### Computed effective hole mass and band gap of crystals of space group R32

I calculated effective hole mass and band gap for 9 crystals of space group R32 with r2SCAN, using VASP. The results are collected in the table below. All structures used here had first been relaxed with PBE.

| crystal | hole mass (mₑ) | band gap (eV) |
|---|---|---|
| LaScAl2O6 | 1.03 | 4.2 |
| BaZrAl2O6 | 1.09 | 3.5 |
| HfAl2PbO6 | 1.38 | 2.7 |
| LuSc2BiO6 | 2.94 | 2.1 |
| Sc2AlBiO6 | 3.90 | 2.0 |
| AlGaS3 | 0.63 | 1.7 |
| Ti2SnPbO6 | 0.51 | 1.3 |
| LaLu2SbO6 | 2.01 | 1.2 |
| LaAl2FeO6 | 1.36 | 1.0 |

The band gap and the effective hole mass do not appear to be related in any clear way here.